The effective hole mass and band gap of crystals of four elements

For 13 crystals of four elements I calculated the effective hole mass and band gap with MS2, using GPAW 26.7.0, and the following table sets out the results. For the structures I relied on a prior relaxation with PBE, a separate method from the one behind these numbers.

```
crystal      structure  hole mass (mₑ)  band gap (eV)
ZrHfGe2O8        I-4m2            2.41          4.462
Sr3CaPtO6         R-3c            1.78          2.714
HfTi2SnO8         Imm2            2.02          2.217
ZrTi2SnO8         Imm2            2.01          2.217
AlGaInP3          Imm2            0.27          1.855
AlGa5As3P3          Pm            0.21          1.459
Mg3Zn2CdTe6       P3m1            0.38          1.351
Al3InAs2P2          Pm            0.26          1.323
NaLi4Ag3S4       P-43m            0.53          1.302
Li4InAg3S4       P-43m            1.24          1.101
Al3Ga2SbP4          Cm            0.36          1.036
B3SbAsP           P3m1            0.27          0.750
RbSnIBr2        P4/mmm            0.05          0.327
```

Where the effective hole mass is larger, the band gap is mostly larger as well. Not every pair fits. For Li4InAg3S4 and AlGaInP3 the effective hole mass is 1.24 mₑ and 0.27 mₑ, the band gap 1.101 eV and 1.855 eV, so Li4InAg3S4 has the smaller band gap in spite of its larger effective hole mass. If we sort the table by effective hole mass, RbSnIBr2 comes at one end with 0.05 mₑ and ZrHfGe2O8 at the other with 2.41 mₑ. Of the crystals in the table, 4 contain oxygen. Their mean effective hole mass is 2.06 mₑ, against 0.40 mₑ for the remaining ones.